The following table gives the volume per atom, band gap and density of 11 crystals that contain oxygen. Every value in it was calculated with r2SCAN in the unnamed code.

| crystal | structure | volume per atom (Å³) | band gap (eV) | density (g/cm³) |
|---|---|---|---|---|
| YPO4 | I4_1/amd | 11.964 | 6.59 | 4.25 |
| Li2O | Pnma | 7.566 | 6.58 | 2.19 |
| SiO2 | C222_1 | 14.884 | 6.33 | 2.23 |
| BaSrZrSnO6 | F-43m | 14.138 | 5.04 | 6.24 |
| LaLuGa2O6 | I-42m | 11.204 | 4.38 | 8.14 |
| YScO3 | I4/mcm | 12.327 | 3.46 | 4.90 |
| KNbO3 | Amm2 | 13.021 | 2.49 | 4.59 |
| CaTi2PbO6 | P4/mmm | 11.807 | 2.33 | 6.17 |
| BaSrZrPbO6 | Pmm2 | 14.957 | 2.16 | 6.88 |
| Ni2GeO4F2 | Pnma | 10.269 | 0.21 | 5.25 |
| TaW3O8 | P2/m | 11.183 | 0.00 | 10.65 |

I find the highest density for TaW3O8, at 10.65 g/cm³, and the lowest for Li2O, at 2.19 g/cm³. On the whole, crystals with a larger band gap have a lower density, though the rule is not strict. I would point to LaLuGa2O6 and Ni2GeO4F2 as a case that goes against this. Although LaLuGa2O6 has the larger band gap (4.38 eV, compared with 0.21 eV), its density (8.14 g/cm³) is higher than that of Ni2GeO4F2 (5.25 g/cm³).